A table of density, volume per atom, formation energy and density of states near the Fermi level for crystals that contain silver

What the table holds is the density, volume per atom, formation energy and density of states near the Fermi level of 12 crystals that contain silver, and every value comes from an LDA calculation run in SIESTA.

| crystal | structure | density (g/cm³) | volume per atom (Å³) | formation energy (eV/atom) | DOS within 0.2 eV of the Fermi level (states/eV per atom) |
|---|---|---|---|---|---|
| InAgS2 | P3m1 | 5.05 | 23.582 | -0.450 | 0.2 |
| AgSbPCl | Amm2 | 5.95 | 20.643 | -0.233 | 0.2 |
| CuAg2Sn | Pmm2 | 10.03 | 16.479 | 0.049 | 0.3 |
| LiAgPtSn | F-43m | 11.10 | 16.023 | -0.442 | 0.3 |
| InCuAgPd3 | P3m1 | 11.36 | 14.746 | -0.259 | 0.3 |
| Al4CoAgRu2 | R-3m | 7.65 | 12.946 | -0.519 | 0.4 |
| GaAgTeSe | Cm | 7.33 | 21.763 | -0.101 | 0.4 |
| InCoAgPd3 | P3m1 | 11.27 | 14.754 | -0.075 | 1.2 |
| Sc2CuAg | P4mm | 6.27 | 17.291 | -0.145 | 1.2 |
| NiAgIr2 | P4/mmm | 16.94 | 13.499 | 0.438 | 1.4 |
| Sc3AgN | Pm-3m | 5.22 | 16.320 | -1.205 | 1.4 |
| Nb2AgRu3 | R-3m | 10.71 | 15.420 | 0.283 | 1.6 |

As a rough rule in this table, a larger volume per atom goes along with a lower density, with some exceptions. One exception is LiAgPtSn against Al4CoAgRu2: LiAgPtSn has the larger volume per atom (16.023 Å³ against 12.946 Å³), yet its density is higher, 11.10 g/cm³ against 7.65 g/cm³. Look at the mean atomic masses, 107.2 u for LiAgPtSn and 59.6 u for Al4CoAgRu2. Density is that mass over the volume per atom, so the heavier atoms of LiAgPtSn outweigh its larger volume per atom and make it the denser crystal.